Below are the band gaps of 11 crystals that contain arsenic. We calculated them with LDA, using PySCF. The geometries come from an earlier relaxation with PBEsol. Unlike the other values, the mean atomic mass is simply worked out from the formula.

```
crystal        structure  mean atomic mass (u)  band gap (eV)
Al2AsP            Pmn2_1                  40.0          1.363
Al4As3P             Pmm2                  45.5          1.271
Al5As4P             Imm2                  46.6          1.385
Al3InAs2P2            Pm                  50.9          1.484
AlInAsP               Pm                  61.9          0.956
Y2AsN               P3m1                  66.7          1.075
GaAs         zinc blende                  72.3          0.260
Cs2AuAsCl6        P4/mmm                  75.0          0.000
CdSnAsP              R3m                  84.3          0.000
Ta3Nb3As4C2        P-3m1                  95.4          0.000
Ag3As             P6_3cm                  99.6          0.000
```

On the whole, a crystal with a higher mean atomic mass has a smaller band gap. This is a tendency, not a law. Al3InAs2P2 and Al2AsP break the pattern. With 50.9 u against 40.0 u, Al3InAs2P2 has the higher mean atomic mass. Its band gap of 1.484 eV is larger than the 1.363 eV of Al2AsP. Split the table in two. The 5 crystals that contain aluminium have a mean band gap of 1.292 eV. The others have a mean of 0.223 eV. LDA usually gives band gaps that are smaller than those measured.